Films that contain titanium: density of states near the Fermi level and work function

This table lists 6 films that contain titanium with their density of states near the Fermi level and work function. All values were calculated with BLYP in SIESTA. The geometries come from an earlier relaxation with r2SCAN.

<table>
<tr><th>crystal</th><th>crystal structure</th><th>film</th><th>DOS within 0.2 eV of the Fermi level (states/eV per atom)</th><th>work function (eV)</th></tr>
<tr><td>Ti2N(001)</td><td>rutile</td><td>4.5 Å</td><td>1.0</td><td>2.59</td></tr>
<tr><td>TiTaSi2(11-20)</td><td>R-3m</td><td>5.4 Å</td><td>0.9</td><td>3.86</td></tr>
<tr><td>ZrTi2N3(10-10)</td><td>P-3m1</td><td>8.0 Å</td><td>0.5</td><td>3.23</td></tr>
<tr><td>Ti5MoN6(100)</td><td>C2/m</td><td>8.9 Å</td><td>0.5</td><td>2.77</td></tr>
<tr><td>TiNbO4(100)</td><td>I-4m2</td><td>5.9 Å</td><td>0.3</td><td>3.23</td></tr>
<tr><td>HfTiCN(110)</td><td>P4/mmm</td><td>8.8 Å</td><td>0.2</td><td>2.65</td></tr>
</table>

No clear connection between work function and density of states near the Fermi level can be seen in these data.